**Calculated energy above the bulk and mean nearest-neighbour distance for single layers**

Here we turn to 9 single layers. Their energy above the bulk and mean nearest-neighbour distance, as calculated with PBE+D3(BJ) in the unnamed code, are listed in the table that follows.

| crystal | energy above the bulk (J/m²) | mean nearest-neighbour distance (Å) |
|---|---|---|
| PtS2 | 0.577 | 2.392 |
| MoSeS | 0.529 | 2.442 |
| SiGe5AsP5 | 0.476 | 2.340 |
| GaSbTeSe2 | 0.467 | 2.763 |
| BiSb3Te5Se | 0.445 | 2.966 |
| Sb4Te3Se2S | 0.421 | 2.892 |
| Bi3Sb3Te5Se4 | 0.413 | 2.955 |
| ZrHfSnSe6 | 0.385 | 2.691 |
| CuC2S2N2 | 0.225 | 1.407 |

Within this set of crystals, the energy above the bulk and the mean nearest-neighbour distance vary without any clear connection between them. Of the crystals in the table, PtS2 has the highest energy above the bulk, 0.577 J/m², and CuC2S2N2 the lowest, 0.225 J/m².